## Calculated lattice parameter c and Fermi velocity of crystals of space group Cmcm that contain boron

The lattice parameter c and Fermi velocity of 7 crystals of space group Cmcm that contain boron are listed below. They were computed with Quantum ESPRESSO, using PBEsol.

| crystal | c (Å) | mean Fermi velocity (×10⁵ m/s) |
|---|---|---|
| MoB | 3.07 | 5.758 |
| CrB | 2.89 | 3.412 |
| VB | 2.95 | 3.920 |
| MnB | 2.94 | 2.753 |
| NbB | 3.15 | 5.935 |
| FeB | 2.95 | 2.610 |
| WB | 3.09 | 6.579 |

The lattice parameter c and the Fermi velocity tend to rise together. Where the lattice parameter c is larger, the Fermi velocity is mostly higher too. Compare FeB with CrB. The lattice parameter c is larger for FeB (2.95 Å) than for CrB (2.89 Å). Still, the Fermi velocity of FeB is lower, at 2.610 ×10⁵ m/s against 3.412 ×10⁵ m/s. The Fermi velocity is highest for WB, with 6.579 ×10⁵ m/s. It is lowest for FeB, with 2.610 ×10⁵ m/s.